The density of states near the Fermi level and maximum atomic spin moment of 10 point defects in crystals that contain iron have been calculated with r2SCAN, using the unnamed plane-wave code. The results are collected in the following table. The crystal structures had been relaxed with PBE before these calculations were made.

| crystal | crystal structure | defect | DOS within 0.4 eV of the Fermi level (states/eV per atom) | max. spin moment of an atom (μB) |
|---|---|---|---|---|
| FeCuIr4Se8 | F-43m | Fe-on-Ir antisite, cell of 28 atoms | 0.4 | 3.4 |
| Ga4FeAgSe8 | C2 | Se vacancy (site 2 of 4), cell of 27 atoms | 0.0 | 3.3 |
| FeNiPt | Cm | Ni vacancy (next to 3 Fe, 3 Ni and 6 Pt), cell of 35 atoms | 0.8 | 3.3 |
| FeNi6Pt | P4/mmm | Ag-doped, cell of 32 atoms | 0.9 | 3.2 |
| Fe3Co5Pt2 | P4/mmm | 16.7% Ga | 0.6 | 3.0 |
| Fe2Ni2CuAu | Pm | 16.7% Zn | 0.8 | 3.0 |
| FeCo6Ni5 | P3m1 | 20% Pd | 0.8 | 2.9 |
| MnFe6Co | P4/mmm | Cu-doped, cell of 32 atoms | 0.7 | 2.9 |
| Fe2WB3 | Amm2 | B vacancy (site 2 of 4), cell of 35 atoms | 0.4 | 2.2 |
| TiFeB2 | Pmn2_1 | B vacancy (9-fold site), cell of 31 atoms | 0.4 | 2.1 |

In this set, the maximum atomic spin moment and the density of states near the Fermi level appear to be unrelated. The mean density of states near the Fermi level is 0.8 states/eV per atom for the 4 crystals that contain nickel and 0.4 states/eV per atom for all others.